**Minimum optical phonon frequency, mean nearest-neighbour distance and maximum zone-centre phonon frequency without LO shift across a set of crystals of two elements**

We take 11 crystals of two elements and compare their minimum optical phonon frequency, mean nearest-neighbour distance and maximum zone-centre phonon frequency without LO shift, calculated with SevenNet-0 using SevenNet. Unlike the other columns, the mean atomic mass is fixed by the formula rather than calculated.

```
crystal,structure,min. optical phonon at Γ (cm⁻¹),mean nearest-neighbour distance (Å),"max. phonon at Γ, no LO shift (cm⁻¹)",mean atomic mass (u)
Al2O3,R3m,210.8,1.88,776,20.39
CuIr2,fluorite,63.0,2.46,239,149.33
MoSi2,I4/mmm,185.1,2.60,340,50.71
NiMo,WC type,114.8,2.65,226,77.32
HfPd5,F-43m,-61.0,2.74,341,118.43
PdPt,P4/mmm,77.6,2.77,133,150.75
Pd2Pt3,I4/mmm,52.1,2.79,158,159.62
GaPt3,Cu3Au type,52.0,2.79,145,163.74
ZrZn3,Cu3Au type,93.0,2.88,190,71.84
Ag3Pt,Cu3Au type,103.5,2.90,168,129.67
SrPb3,Cu3Au type,17.6,3.56,82,177.30
```

Mean atomic mass and maximum zone-centre phonon frequency without LO shift roughly move against each other: where the mean atomic mass is higher, the maximum zone-centre phonon frequency without LO shift is mostly lower. CuIr2 breaks this: its mean atomic mass is higher than that of ZrZn3, 149.33 u against 71.84 u, yet its maximum zone-centre phonon frequency without LO shift is higher, 239 cm⁻¹ against 190 cm⁻¹.

When a phonon frequency in the table is negative, read it as imaginary. The structure with that frequency is not stable in this form.